Point defects in crystals that contain sulfur: calculated gap between filled and empty levels and maximum atomic spin moment

Listed below are 7 point defects in crystals that contain sulfur together with their gap between filled and empty levels and maximum atomic spin moment, as calculated with HSE06 in VASP 6.6.1. The geometries used here come from an earlier relaxation with r2SCAN.

```
crystal,crystal structure,defect,gap between filled and empty levels (eV),max. spin moment of an atom (μB)
CdHgS2,R3m,"P-doped, cell of 28 atoms",0.160,0.12
SnS2,I-42d,"Sb-doped, cell of 30 atoms",0.940,0.14
Au2SnS3,Cc,"S-on-Au antisite (site 1 of 2), cell of 36 atoms",0.946,0.22
In2S3,R-3c,"Ti-doped, cell of 40 atoms",0.934,0.86
KNiPS4,P4_2/mnm,"Ni vacancy (site 2 of 2), cell of 27 atoms",0.502,0.89
ZnS,wurtzite,"Pd-doped, cell of 36 atoms",1.196,1.04
Cu2ZnSnS4,I-4,"Mo-doped, cell of 40 atoms",1.507,1.61
```

In this set, no crystal exceeds Mo-doped Cu2ZnSnS4 in maximum atomic spin moment (1.61 μB), and none falls below P-doped CdHgS2 (0.12 μB). The gap between filled and empty levels and the maximum atomic spin moment broadly go together: where the gap between filled and empty levels is larger, the maximum atomic spin moment is usually larger as well. A counterexample is provided by Sb-doped SnS2 and the Ni vacancy in KNiPS4. With a gap between filled and empty levels of 0.940 eV, Sb-doped SnS2 lies above the Ni vacancy in KNiPS4 at 0.502 eV, but its maximum atomic spin moment, at 0.14 μB, is smaller than the 0.89 μB found for the Ni vacancy in KNiPS4. The S-on-Au antisite in Au2SnS3 and Ti-doped In2S3 have almost equal gap between filled and empty levels, 0.946 eV and 0.934 eV, yet their maximum atomic spin moment is quite different: 0.22 μB for the first and 0.86 μB for the second.